### Calculated bulk modulus and band gap of crystals with the cubic perovskite structure

The following table gives calculated values for 6 crystals with the cubic perovskite structure: the bulk modulus and band gap, obtained with PBEsol+D3(BJ) in the unnamed plane-wave code.

| crystal | bulk modulus (GPa) | band gap (eV) |
|---|---|---|
| KMgF3 | 77.3 | 7.32 |
| CsCaF3 | 57.3 | 7.27 |
| KZnF3 | 84.5 | 3.77 |
| CsPbF3 | 47.4 | 2.51 |
| CsPbI3 | 19.6 | 1.02 |
| KNiF3 | 90.1 | 0.39 |

The bulk modulus does not rise or fall with the band gap in any consistent manner here. Of the crystals in the table, KMgF3 has the largest band gap (7.32 eV) and KNiF3 has the smallest band gap (0.39 eV). Measured band gaps are usually larger than those obtained with PBEsol+D3(BJ).